So what's in the table: 10 point defects in crystals that contain aluminium, with gap between filled and empty levels and defect formation energy for each, worked out using PBEsol in Quantum ESPRESSO.

```
crystal     crystal structure                                                                                              defect  gap between filled and empty levels (eV)  defect formation energy (eV)
AlGa2In3P6               P3m1                                                   Al-on-In antisite (site 3 of 3), cell of 36 atoms                                     0.748                         -0.84
AlGaIn2P4                 R3m                                                   Ga-on-In antisite (site 2 of 2), cell of 32 atoms                                     0.829                         -0.44
Al6AsP5                 P-4m2                                                                  P-on-As antisite, cell of 48 atoms                                     1.321                         -0.32
ScAlN2                   R-3m                                                                 Al-on-Sc antisite, cell of 28 atoms                                     1.013                          1.58
AlGa2As3                 Imm2                                                                 As-on-Al antisite, cell of 30 atoms                                     0.425                          2.13
Al2In2BAs5                 Cm                                                          In vacancy (site 2 of 2), cell of 29 atoms                                     0.000                          2.66
AlGaInP3                   Cm  P vacancy (next to 1 Al, 2 Ga and 1 In), +1.6% biaxial strain in the (100) plane, cell of 35 atoms                                     0.000                          3.25
AlBN2                    P3m1                                                  N vacancy (next to 1 Al and 3 B), cell of 35 atoms                                     0.000                          4.89
MgAlInO4                 Imma                                                                        In vacancy, cell of 27 atoms                                     0.000                          8.17
Sc3AlN4                  C2/m                                                          Sc vacancy (site 1 of 2), cell of 31 atoms                                     0.000                          9.21
```

If you split off the 4 crystals that contain phosphorus, their average gap between filled and empty levels is 0.724 eV, compared with 0.240 eV for the others. Defect formation energy and gap between filled and empty levels mostly pull in opposite directions in this table. The P-on-As antisite in Al6AsP5 and the Al-on-In antisite in AlGa2In3P6 don't follow the trend. The defect formation energy of the P-on-As antisite in Al6AsP5 is -0.32 eV, that of the Al-on-In antisite in AlGa2In3P6 -0.84 eV, yet the P-on-As antisite in Al6AsP5 has the larger gap between filled and empty levels: 1.321 eV against 0.748 eV.

A note on the defects: they are neutral, and the energies assume atoms are exchanged with the pure elements.